The table lists the longitudinal speed of sound, maximum zone-centre phonon frequency without LO shift and minimum optical phonon frequency of 10 crystals that contain gallium. All values were calculated with SevenNet-l3i5 in SevenNet 0.13.0.

<table>
<tr><th>crystal</th><th>structure</th><th>longitudinal speed of sound (km/s)</th><th>max. phonon at Γ, no LO shift (cm⁻¹)</th><th>min. optical phonon at Γ (cm⁻¹)</th></tr>
<tr><td>YAl2GaO6</td><td>R3</td><td>7.512</td><td>686.60</td><td>167.84</td></tr>
<tr><td>Al4GaInN6</td><td>Cm</td><td>8.214</td><td>750.31</td><td>110.91</td></tr>
<tr><td>Y2VGaO7</td><td>Cm</td><td>6.154</td><td>911.73</td><td>105.28</td></tr>
<tr><td>ZnGaCu2</td><td>P4/mmm</td><td>3.999</td><td>198.25</td><td>99.07</td></tr>
<tr><td>AlGa6N7</td><td>C2/m</td><td>7.179</td><td>620.09</td><td>83.86</td></tr>
<tr><td>YAl2GaN4</td><td>P2/m</td><td>8.019</td><td>753.66</td><td>80.40</td></tr>
<tr><td>ScGaBi2O6</td><td>R3</td><td>4.579</td><td>637.42</td><td>78.88</td></tr>
<tr><td>Ga3In2Sb5</td><td>C2</td><td>3.108</td><td>181.34</td><td>48.38</td></tr>
<tr><td>AlGa4InP6</td><td>P3m1</td><td>5.523</td><td>391.15</td><td>42.99</td></tr>
<tr><td>Na8NbGaO8</td><td>C2/m</td><td>4.611</td><td>722.29</td><td>-115.98</td></tr>
</table>

The longitudinal speed of sound is highest for Al4GaInN6, with 8.214 km/s. It is lowest for Ga3In2Sb5, with 3.108 km/s. In most cases, a higher longitudinal speed of sound goes with a higher maximum zone-centre phonon frequency without LO shift. AlGa6N7 and Na8NbGaO8 go against this tendency. The longitudinal speed of sound of AlGa6N7 is higher, 7.179 km/s against 4.611 km/s. Yet its maximum zone-centre phonon frequency without LO shift is lower, 620.09 cm⁻¹ against 722.29 cm⁻¹. The tendency also fails for YAl2GaO6 and Y2VGaO7. Of the two, YAl2GaO6 has the higher longitudinal speed of sound, 7.512 km/s against 6.154 km/s. Even so, its maximum zone-centre phonon frequency without LO shift of 686.60 cm⁻¹ is lower than the value of 911.73 cm⁻¹ for Y2VGaO7.

The table gives imaginary frequencies as negative values. Where one appears, the structure is not stable in the form shown.